Data on mean nearest-neighbour distance and density of states near the Fermi level for crystals of two elements

The table lists the mean nearest-neighbour distance and density of states near the Fermi level of 11 crystals of two elements, calculated with WC in Quantum ESPRESSO 7.5.

\begin{tabular}{lrrr}
\hline
crystal & structure & mean nearest-neighbour distance (Å) & DOS within 0.2 eV of the Fermi level (states/eV per atom) \\
\hline
AuPd3 & Cu3Au type & 2.7861 & 1.31 \\
ScPt3 & Cu3Au type & 2.7996 & 0.67 \\
InRh & CsCl type & 2.7648 & 0.56 \\
IrPb & NiAs type & 2.7700 & 0.51 \\
CaAl2 & cubic Laves & 2.9699 & 0.47 \\
TaIr3 & Cu3Au type & 2.7523 & 0.37 \\
BAs & NiAs type & 2.3102 & 0.31 \\
Al3Cu & P4/mmm & 2.6389 & 0.29 \\
TiRu & CsCl type & 2.6419 & 0.25 \\
PtSi & P2\_13 & 2.4514 & 0.22 \\
LiAl & Fd-3m & 2.7401 & 0.17 \\
\hline
\end{tabular}

Crystals with a larger mean nearest-neighbour distance tend to have a higher density of states near the Fermi level as well. LiAl departs from this trend: its mean nearest-neighbour distance of 2.7401 Å exceeds the 2.3102 Å of BAs, yet its density of states near the Fermi level of 0.17 states/eV per atom is lower than the 0.31 states/eV per atom of BAs. Among these crystals, the mean nearest-neighbour distance of CaAl2 is largest, at 2.9699 Å. That of BAs is smallest, at 2.3102 Å.